Below, 14 films with (110) faces are listed together with their mean nearest-neighbour distance and surface energy. All values were computed in MACE 0.3.16 with MACE-MPA-0.

| crystal | crystal structure | film | mean nearest-neighbour distance (Å) | surface energy (J/m²) |
|---|---|---|---|---|
| NiSi(110) | Pnma | 7.0 Å | 2.241 | 1.9 |
| Ti2TaAl3(110) | Pmmm | 4.6 Å | 2.703 | 1.7 |
| CrCo(110) | P4/mmm | 5.2 Å | 2.466 | 2.7 |
| BeOs2Si(110) | Heusler | 6.1 Å | 2.448 | 2.3 |
| Co2CuAg(110) | P4mm | 5.7 Å | 2.455 | 1.5 |
| Hf2Pd(110) | I4/mmm | 9.2 Å | 2.772 | 1.6 |
| AlIr(110) | CsCl type | 6.3 Å | 2.575 | 2.0 |
| Cs2IBr(110) | P4/mmm | 9.3 Å | 3.803 | 0.2 |
| TlCuSe2(110) | I-42d | 4.1 Å | 2.436 | 0.2 |
| ZnCu(110) | CsCl type | 6.2 Å | 2.549 | 1.0 |
| TiNbSi4(110) | F222 | 6.2 Å | 2.500 | 2.3 |
| RuOsAs4(110) | P2/m | 10.6 Å | 2.425 | 1.2 |
| TaW(110) | CsCl type | 6.9 Å | 2.770 | 3.0 |
| TaNb3(110) | Fm-3m | 4.6 Å | 2.778 | 2.1 |

Cs2IBr(110) and NiSi(110) mark the two ends of the mean nearest-neighbour distance range, at 3.803 Å and 2.241 Å respectively. Surface energy and mean nearest-neighbour distance do not appear to be related in any clear way here.